Calculated longitudinal speed of sound and elastic constant C33 for crystals of space group R-3m

For 14 crystals of space group R-3m I calculated the longitudinal speed of sound and elastic constant C33 with PBEsol, using the unnamed code, and collected the results in the table below.

```
crystal      longitudinal speed of sound (km/s)  C33 (GPa)
Al4GaN5                                  10.495        642
ScVN2                                     9.925        522
TaNb3C4                                   8.051        564
TaAlC2                                    7.024        468
ZrW3C4                                    6.697        536
KAsO2                                     6.145        164
Nb2V3Mo                                   6.131        312
Ti3Mo2                                    5.831        269
Ta3Mo2                                    4.910        318
Y2C                                       4.585        102
InAgSe2                                   3.695         99
Cs4TiGeCl12                               2.409         21
Cs4ZrGeCl12                               2.364         20
Cs4HfGeCl12                               2.279         20
```

- The 3 crystals that contain germanium have a mean elastic constant C33 of 20 GPa, and the rest have a mean of 363 GPa.
- As a rough rule, crystals with a higher longitudinal speed of sound here also tend to have a higher elastic constant C33, though not in every case.
- Compare KAsO2 with Ta3Mo2. Although KAsO2 has the higher longitudinal speed of sound, 6.145 km/s against 4.910 km/s, its elastic constant C33 of 164 GPa is lower than that of Ta3Mo2, 318 GPa.